The table lists the bulk modulus, mean nearest-neighbour distance and Young's modulus of 16 crystals that contain molybdenum, calculated with PET-MAD-S 1.6 in UPET.

| crystal | structure | bulk modulus (GPa) | mean nearest-neighbour distance (Å) | Young's modulus (GPa) |
|---|---|---|---|---|
| NaLiMo2O6 | R32 | 134.2 | 1.9914 | 194 |
| Ti2RuMo | P4/mmm | 167.2 | 2.6929 | 175 |
| HfMoC2 | P4/mmm | 266.6 | 2.2323 | 342 |
| TaMoSi2 | R-3m | 160.4 | 2.5159 | 165 |
| ZrMo2N3 | P6_3/mmc | 256.9 | 2.1751 | 357 |
| TaWMo2 | P2/m | 196.4 | 2.7513 | 243 |
| TaMo2CN2 | P-6m2 | 286.3 | 2.2002 | 406 |
| WMoB4 | P-6m2 | 262.4 | 1.9384 | 467 |
| AlW2Mo | Imm2 | 209.8 | 2.6696 | 273 |
| NbMoSi3C5 | Cm | 191.3 | 1.9249 | 214 |
| Hf2Mo2C3N | R3m | 263.3 | 2.2056 | 329 |
| NbMo3N4 | C2/m | 286.5 | 2.1697 | 425 |
| Ta3MoC4 | Pm-3m | 272.3 | 2.2176 | 365 |
| Nb5MoN6 | P-31m | 288.9 | 2.2218 | 503 |
| WMoB8 | Pmmn | 292.9 | 1.8711 | 620 |
| Hf3Mo3C2N4 | P3m1 | 263.6 | 2.2223 | 401 |

The Young's modulus and the bulk modulus tend to rise together, with a higher Young's modulus usually accompanied by a higher bulk modulus. One departure from this is found for WMoB4 compared with Ta3MoC4. The Young's modulus is higher for WMoB4 (467 GPa against 365 GPa), but the bulk modulus is lower (262.4 GPa against 272.3 GPa). A further exception is found for ZrMo2N3 and Hf2Mo2C3N: ZrMo2N3 has the higher Young's modulus (357 GPa against 329 GPa), yet its bulk modulus is lower (256.9 GPa against 263.3 GPa). At the ends of the range of the Young's modulus stand WMoB8 (620 GPa) and TaMoSi2 (165 GPa).